We report the elastic constant C33, formation energy and elastic constant C13 of 11 crystals of two elements. Every value results from a calculation with MACE-MPA-0 in MACE 0.3.16.

| crystal | structure | C33 (GPa) | formation energy (eV/atom) | C13 (GPa) |
|---|---|---|---|---|
| Ga2W | P6_3/mmc | 202 | 0.52 | 127 |
| Ge11C | P3m1 | 129 | 0.22 | 35 |
| Ti2N | rutile | 437 | −1.35 | 128 |
| FeCo4 | I4/mmm | 237 | 0.03 | 158 |
| TaB2 | I4_1/amd | 680 | −0.71 | 179 |
| TaNb | P4/nmm | 240 | 0.00 | 152 |
| NiCu4 | R-3m | 260 | 0.00 | 81 |
| FeNi | P4/mmm | 308 | −0.05 | 131 |
| TiV | I4_1/amd | 133 | 0.11 | 82 |
| Sc2O3 | R-3c | 234 | −3.67 | 98 |
| TlCd3 | R-3m | 38 | 0.04 | 27 |

A higher elastic constant C33 mostly goes with a lower formation energy in this set. Ga2W and TlCd3 illustrate a departure: the elastic constant C33 is 202 GPa for Ga2W and 38 GPa for TlCd3, but the formation energy of Ga2W (0.52 eV/atom) is higher than that of TlCd3 (0.04 eV/atom).

Another exception involves Sc2O3 and NiCu4. Here NiCu4 shows the higher elastic constant C33, 260 GPa against 234 GPa, and nevertheless a higher formation energy, 0.00 eV/atom against −3.67 eV/atom for Sc2O3. The formation energy separates FeCo4 (0.03 eV/atom) from Sc2O3 (−3.67 eV/atom), even though their elastic constant C33 nearly matches (237 GPa and 234 GPa). Of all entries, Ga2W shows the highest formation energy, at 0.52 eV/atom, while Sc2O3 shows the lowest formation energy, at −3.67 eV/atom.